### Calculated effective electron mass, mean nearest-neighbour distance and formation energy for crystals that contain strontium

For 8 crystals that contain strontium, effective electron mass, mean nearest-neighbour distance and formation energy were computed using PBE in GPAW, and the results are collected below.

| crystal | electron mass (mₑ) | mean nearest-neighbour distance (Å) | formation energy (eV/atom) |
|---|---|---|---|
| Rb2Sr2I3Cl3 (Pmmm) | 0.40 | 3.2153 | −1.9828 |
| Rb2BaSrBr6 (P2_1/c) | 0.38 | 3.1933 | −2.1117 |
| SrHfO3 (Imma) | 0.60 | 2.1842 | −3.3253 |
| Sr3HfTi2O9 (P4/mmm) | 0.66 | 2.1447 | −3.1588 |
| BaNa2Sr3Li2H12 (P-4m2) | 0.41 | 2.0951 | −0.3900 |
| BaSrTiSnO6 (I-4) | 0.52 | 2.1538 | −2.6283 |
| SrMgCl4 (P4/mmm) | 0.42 | 2.8617 | −2.0202 |
| Sr2ZrSi2O8 (P4bm) | 0.49 | 1.8248 | −2.9818 |

The formation energy ranges from −3.3253 eV/atom for SrHfO3 to −0.3900 eV/atom for BaNa2Sr3Li2H12. A higher formation energy tends to come with a smaller effective electron mass in this set. Not every pair fits. BaNa2Sr3Li2H12 has −0.3900 eV/atom for the formation energy and Rb2BaSrBr6 has −2.1117 eV/atom, but the effective electron mass of BaNa2Sr3Li2H12 (0.41 mₑ) is larger than that of Rb2BaSrBr6 (0.38 mₑ). The 4 crystals that contain oxygen have a mean formation energy of −3.0235 eV/atom. The others average −1.6262 eV/atom.

Caution: being calculated does not mean a crystal can be made. Some in this list exist only on paper.